For 8 crystals that contain hafnium, we compute the minimum direct gaps with DD-RSH-CAM, using VASP, and collect the results in the table below. The calculations use crystal structures that we relax beforehand with HSE06. We obtain the mean atomic mass from the formula, not from the calculations.

| crystal | structure | mean atomic mass (u) | minimum direct gap (eV) |
|---|---|---|---|
| HfO2 | P4_2/nmc | 70 | 7.4 |
| HfSe2 | Pca2_1 | 112 | 1.7 |
| SrHfO3 | R-3c | 63 | 7.0 |
| HfS2 | Pca2_1 | 81 | 2.2 |
| Zr2HfSiC4 | P3m1 | 55 | 1.5 |
| HfCd4SiO8 | P2/m | 56 | 3.6 |
| HfO2 | P2_1/c | 70 | 6.8 |
| BaHfN2 | P4/nmm | 86 | 2.5 |

At 7.4 eV, the minimum direct gap of HfO2 (P4_2/nmc) is the largest minimum direct gap in the table. The smallest minimum direct gap belongs to Zr2HfSiC4, with 1.5 eV. We find no clear connection between the minimum direct gap and the mean atomic mass of these crystals. The 4 crystals that contain oxygen have a mean minimum direct gap of 6.2 eV, while the others average 2.0 eV.